Calculated minimum optical phonon frequency, transverse speed of sound, heat capacity at 300 K and elastic constant C12 in crystals of three elements

Calculations with PBEsol in VASP gave minimum optical phonon frequency, transverse speed of sound, heat capacity at 300 K and elastic constant C12 for 10 crystals of three elements. The table collects the results.

| crystal | structure | min. optical phonon at Γ (cm⁻¹) | transverse speed of sound (km/s) | isobaric heat capacity at 300 K (J/(K·mol of atoms)) | C12 (GPa) |
|---|---|---|---|---|---|
| CdNi3C | Pm-3m | 126.84 | 2.8 | 22 | 139 |
| TaW2N3 | R32 | 143.78 | 3.6 | 20 | 207 |
| CaIrSi3 | I4mm | 139.78 | 2.8 | 23 | 88 |
| Ca2FeH6 | Fm-3m | 214.46 | 4.1 | 12 | 26 |
| KNbO2 | P6_3/mmc | 71.40 | 4.2 | 20 | 107 |
| Ba2NCl | R-3m | 66.39 | 2.0 | 24 | 31 |
| Ga2SbP | P3m1 | 47.82 | 2.7 | 23 | 41 |
| LaRu2Si2 | I4/mmm | 124.19 | 3.2 | 23 | 130 |
| SrSn2As2 | R-3m | 64.37 | 2.3 | 25 | 30 |
| Sc2InN3 | I4/mmm | 133.31 | 4.8 | 20 | 85 |

- At 214.46 cm⁻¹, Ca2FeH6 has the highest minimum optical phonon frequency in the table. At the other end stands Ga2SbP, with 47.82 cm⁻¹.
- In most pairs of crystals, the one with the higher minimum optical phonon frequency has the lower heat capacity at 300 K.
- One exception is CaIrSi3. Its minimum optical phonon frequency of 139.78 cm⁻¹ exceeds the 71.40 cm⁻¹ of KNbO2. Its heat capacity at 300 K, 23 J/(K·mol of atoms), is nevertheless higher than the 20 J/(K·mol of atoms) of KNbO2.
- Ba2NCl and Ga2SbP form another exception. Ba2NCl has the higher minimum optical phonon frequency of the two, at 66.39 cm⁻¹ against 47.82 cm⁻¹. Its heat capacity at 300 K, however, is higher than that of Ga2SbP, at 24 J/(K·mol of atoms) against 23 J/(K·mol of atoms).